### Films that contain oxygen: band gap and ionisation energy

For 11 films that contain oxygen, the table gives the band gap and ionisation energy, as calculated with LDA in VASP. Structures: relaxed with HSE06 before these calculations.

| crystal | crystal structure | film | band gap (eV) | ionisation energy (eV) |
|---|---|---|---|---|
| HfO2(100) | P2_1/c | 5.0 Å | 3.56 | 7.66 |
| ZnSiO3(11-20) | R-3 | 7.1 Å | 2.89 | 7.31 |
| SiGeN2O(010) | Cc | 11.3 Å | 2.49 | 6.84 |
| K2Ge2Pb2O7(10-10) | P-3 | 10.0 Å | 2.39 | 4.95 |
| CaSnO3(10-11) | R-3 | 18.2 Å | 2.16 | 5.36 |
| CaO2(010) | C2/c | 8.9 Å | 2.05 | 3.73 |
| ZnGeO3(100) | Pnma | 10.1 Å | 1.65 | 6.95 |
| Bi2SO2(001) | Pnnm | 7.6 Å | 1.64 | 5.24 |
| Zn2GaNO2(100) | Cmc2_1 | 4.8 Å | 1.60 | 5.76 |
| SrW2O6(010) | C2/m | 17.6 Å | 1.35 | 6.31 |
| Ga2O3(010) | Pbcn | 10.0 Å | 1.03 | 6.99 |

Of all entries, HfO2(100) has the largest band gap and Ga2O3(010) the smallest: 3.56 eV and 1.03 eV. The band gap does not follow the ionisation energy in any clear way.